### Crystals that contain niobium: densities of states near the Fermi level

For 11 crystals that contain niobium, the table gives the densities of states near the Fermi level as calculated with PBE in FLEUR. The crystal structures were relaxed beforehand with PBEsol, a different method from the one used for these values. Mean atomic masses come straight from the formula, not from the calculations.

```
crystal                    DOS within 0.2 eV of the Fermi level (states/eV per atom)  mean atomic mass (u)
Sr2TiNbO6 (Fm-3m)                                                              0.207                  41.2
Ta3NbC4 (I4/mmm)                                                               0.327                  85.5
NbPbO3 (cubic perovskite)                                                      0.380                  69.6
HfTaNb2N4 (P4/mmm)                                                             0.432                  75.2
NbW2Mo (P4mm)                                                                  0.451                 139.1
Nb4P2O (P-6m2)                                                                 0.456                  64.2
NbPb2B (R3m)                                                                   0.514                 129.5
Ti3NbSi2Ge2 (Pmmm)                                                             0.605                  54.7
Zr2Nb2CN (P4mm)                                                                0.664                  65.7
NbMo3 (Pm-3n)                                                                  0.768                  95.2
ErNbS4 (I-4m2)                                                                 3.226                  64.7
```

The density of states near the Fermi level and the mean atomic mass show no clear relation in this table. The density of states near the Fermi level ranges from 0.207 states/eV per atom for Sr2TiNbO6 to 3.226 states/eV per atom for ErNbS4. The density of states near the Fermi level of NbW2Mo (0.451 states/eV per atom) is close to that of Nb4P2O (0.456 states/eV per atom). Their mean atomic mass, however, differs clearly: 139.1 u for NbW2Mo, 64.2 u for Nb4P2O.